# The maximum zone-centre phonon frequency without LO shift and volume per atom of crystals of space group I-42d

The table below lists the calculated maximum zone-centre phonon frequency without LO shift and volume per atom of 10 crystals of space group I-42d, obtained with PBEsol in VASP.

| crystal | max. phonon at Γ, no LO shift (cm⁻¹) | volume per atom (Å³) |
|---|---|---|
| SnSe2 | 237.3 | 30.13 |
| Mg2SeS | 332.8 | 24.27 |
| AlAuSe2 | 344.0 | 23.85 |
| CaLa2S4 | 287.1 | 22.42 |
| SnO2 | 787.2 | 21.98 |
| GaAuS2 | 346.0 | 20.73 |
| BeSiAs2 | 558.6 | 18.82 |
| AuBS2 | 622.2 | 15.59 |
| MgCdO2 | 545.5 | 13.88 |
| B2SeC | 980.4 | 9.73 |

Among these crystals, B2SeC has the highest maximum zone-centre phonon frequency without LO shift at 980.4 cm⁻¹, while SnSe2 has the lowest at 237.3 cm⁻¹. Looking down the table, the crystals with a larger volume per atom mostly show a lower maximum zone-centre phonon frequency without LO shift. Not every crystal follows this pattern. Compare SnO2 and MgCdO2, whose volume per atom values are 21.98 Å³ and 13.88 Å³, respectively. Although the volume per atom of SnO2 is larger, its maximum zone-centre phonon frequency without LO shift (787.2 cm⁻¹) is higher than that of MgCdO2 (545.5 cm⁻¹).